The density and mean nearest-neighbour distance in the following table were computed in MACE with MACE-MPA-0, for 18 crystals that contain tin. The mean atomic mass is given by the formula alone, so it is not a calculated result.

```
crystal,density (g/cm³),mean atomic mass (u),mean nearest-neighbour distance (Å)
CoCu2Ag3Sn2 (R3m),9.2,93.38,2.7429
SnPb4Se5 (R-3m),7.5,134.24,3.0844
La2SnPbO6 (I4/m),7.4,69.97,2.1750
La2CdSnO6 (P4/mmm),6.9,60.49,2.1960
ZnSnN2 (P-6m2),6.7,53.03,2.1269
Ge2SnPb (P-4m2),6.4,117.79,2.6879
MnAl2FeSn2 (P-4m2),6.4,67.03,2.6030
GeSnO4 (Pmn2_1),6.3,42.56,1.9631
CrSnO4 (Cmmm),5.7,39.12,1.9647
Sn2SeS (R-3m),5.5,87.11,2.9600
Sn2Sb2Te3S2 (Cm),5.3,103.10,2.8003
Mg2Sn3O8 (C2/m),5.3,40.98,2.0615
LiTlSnP2 (P-4m2),4.6,78.40,2.7156
SiSn (I2_12_12_1),4.5,73.40,2.5206
Si3Ge4Sn (Cm),4.4,61.69,2.4407
CsSnBr3 (Pnma),4.1,98.27,3.0901
LiSnS3 (P4mm),3.1,44.37,2.4962
GeSn3O8 (P3m1),2.8,46.40,1.8539
```

As a rule, a higher mean atomic mass goes with a larger mean nearest-neighbour distance in this table, with some exceptions. Compare Ge2SnPb and Sn2SeS: the mean atomic mass is higher for Ge2SnPb (117.79 u, against 87.11 u), but the mean nearest-neighbour distance is smaller (2.6879 Å, against 2.9600 Å). A further case is La2SnPbO6 compared with LiSnS3. Their mean atomic mass values are 69.97 u and 44.37 u, so the higher mean atomic mass belongs to La2SnPbO6, while their mean nearest-neighbour distance values are 2.1750 Å and 2.4962 Å, which means the mean nearest-neighbour distance of La2SnPbO6 is smaller. The mean nearest-neighbour distance ranges from 1.8539 Å for GeSn3O8 to 3.0901 Å for CsSnBr3.